**Computed volumes per atom for crystals that contain silicon**

The following table summarizes the volumes per atom of 10 crystals that contain silicon, as calculated with VASP at the PBE level. No calculation is involved in the mean atomic mass, which is fixed by the formula of each compound.

<table>
<tr><th>crystal</th><th>volume per atom (Å³)</th><th>mean atomic mass (u)</th></tr>
<tr><td>Si4PI (P6/mmm)</td><td>40.67</td><td>45</td></tr>
<tr><td>SiSb2 (P4_2/nmc)</td><td>28.02</td><td>91</td></tr>
<tr><td>W4Si (Pm-3m)</td><td>21.92</td><td>153</td></tr>
<tr><td>Al2Si (P4_2/mmc)</td><td>20.16</td><td>27</td></tr>
<tr><td>SiGe3 (Cu3Au type)</td><td>18.93</td><td>61</td></tr>
<tr><td>Si3S (I4/mmm)</td><td>16.69</td><td>29</td></tr>
<tr><td>Si2P3 (P-3m1)</td><td>16.28</td><td>30</td></tr>
<tr><td>SiB (P-6m2)</td><td>14.46</td><td>19</td></tr>
<tr><td>Si2N (C222)</td><td>12.80</td><td>23</td></tr>
<tr><td>Si3C (Cu3Au type)</td><td>12.42</td><td>24</td></tr>
</table>

A larger volume per atom is generally accompanied by a higher mean atomic mass, although the trend is not strict. This tendency does not hold for Si4PI and W4Si. Although Si4PI has the larger volume per atom of the two (40.67 Å³ against 21.92 Å³), its mean atomic mass, 45 u, is lower than that of W4Si, 153 u.